# Calculated values of change in volume per atom and distance to the site's neighbours for point defects in crystals that contain silicon

Using PW91 in VASP, we calculated the change in volume per atom and distance to the site's neighbours of 8 point defects in crystals that contain silicon, which the table below summarizes.

```json
[
  {"crystal": "SrPtSi", "crystal structure": "P2_13", "defect": "25% Ca", "change in volume (%)": -1.778, "mean distance to neighbours (Å)": 3.643},
  {"crystal": "SrAlSi", "crystal structure": "P-6m2", "defect": "Bi-doped, cell of 24 atoms", "change in volume (%)": 2.837, "mean distance to neighbours (Å)": 2.725},
  {"crystal": "SiGe", "crystal structure": "R3m", "defect": "12.5% P, +0.5% biaxial strain in the (0001) plane", "change in volume (%)": -0.007, "mean distance to neighbours (Å)": 2.399},
  {"crystal": "SiGe5Sn2", "crystal structure": "P3m1", "defect": "Sb-doped, cell of 32 atoms", "change in volume (%)": 0.463, "mean distance to neighbours (Å)": 2.682},
  {"crystal": "Si7Ge", "crystal structure": "P-43m", "defect": "P-doped, cell of 32 atoms", "change in volume (%)": -1.220, "mean distance to neighbours (Å)": 2.353},
  {"crystal": "Si3N4", "crystal structure": "I-43d", "defect": "Se-doped, cell of 28 atoms", "change in volume (%)": 6.189, "mean distance to neighbours (Å)": 2.252},
  {"crystal": "Si4Ge7Sn", "crystal structure": "Cm", "defect": "25% P", "change in volume (%)": 0.223, "mean distance to neighbours (Å)": 2.439},
  {"crystal": "V3Si", "crystal structure": "Pm-3n", "defect": "12.5% Zn", "change in volume (%)": 0.614, "mean distance to neighbours (Å)": 2.691}
]
```

No systematic trend connects the change in volume per atom with the distance to the site's neighbours in the table. The largest distance to the site's neighbours in the set belongs to SrPtSi with 25% Ca, at 3.643 Å, while Se-doped Si3N4 has the smallest distance to the site's neighbours, at 2.252 Å.